Change in volume per atom and distance to the site's neighbours results for bismuth-doped crystals

All values in this table were calculated with PET-OMAD-S, using UPET 0.3.1. It covers the change in volume per atom and distance to the site's neighbours of 11 bismuth-doped crystals.

| crystal | crystal structure | defect | change in volume (%) | mean distance to neighbours (Å) |
|---|---|---|---|---|
| Cu3SbSe4 | Pmn2_1 | Bi-doped, cell of 32 atoms | 1.26 | 2.738 |
| Ag2F | CdI2 type | Bi-doped, cell of 27 atoms | 3.03 | 2.543 |
| ZrTi2N3 | Immm | Bi-doped, cell of 30 atoms | 4.58 | 2.357 |
| Mg2Si2AsP3 | C2 | Bi-doped, cell of 64 atoms | 0.92 | 2.692 |
| CdCu2SnSe4 | I-42m | Bi-doped, cell of 32 atoms | 1.21 | 2.759 |
| Ga3AlAs4 | Amm2 | Bi-doped, cell of 32 atoms | 2.02 | 2.647 |
| ZrN | NiAs type | Bi-doped, cell of 36 atoms | 2.13 | 2.442 |
| PbTe | NiAs type | Bi-doped, cell of 32 atoms | -0.09 | 3.193 |
| Si4Ge3Sn2C3 | P3m1 | Bi-doped, cell of 36 atoms | 1.45 | 2.325 |
| Si9Ge2C | P3m1 | Bi-doped, cell of 36 atoms | 1.88 | 2.659 |
| CdPbTe2 | R-3m | Bi-doped, cell of 28 atoms | 0.01 | 3.146 |

Crystals with a larger distance to the site's neighbours generally had a smaller change in volume per atom. The trend did not hold for Bi-doped Ag2F compared with Bi-doped Si4Ge3Sn2C3. Although Bi-doped Ag2F had the larger distance to the site's neighbours (2.543 Å versus 2.325 Å), its change in volume per atom (3.03 %) was larger than that of Bi-doped Si4Ge3Sn2C3 (1.45 %).